For 6 single layers, the ionisation energy, electron affinity and band gap given here were computed at the PW91 level using GPAW 26.7.0. Structural relaxation was carried out beforehand with PBE, and the resulting structures were used without further change.

```
crystal     ionisation energy (eV)  electron affinity (eV)  band gap (eV)
Pt3Se2S4                      6.13                   4.556            1.6
Pt3Se4S2                      5.94                   4.478            1.5
PtS2                          6.41                   4.680            1.7
Ga2BiSbTe6                    5.19                   4.559            0.6
MgMnCl4                       6.41                   4.429            2.0
GeSe                          4.65                   3.477            1.2
```

Of the crystals in the table, 3 contain sulfur. Their mean ionisation energy is 6.16 eV, while that of the rest is 5.42 eV. There is a general tendency for the band gap to increase along with the ionisation energy, with some departures from it. One departure concerns Ga2BiSbTe6 and GeSe. The ionisation energy is 5.19 eV for Ga2BiSbTe6 and 4.65 eV for GeSe, while the band gap is 0.6 eV and 1.2 eV respectively, so the band gap of Ga2BiSbTe6 is smaller despite the higher ionisation energy.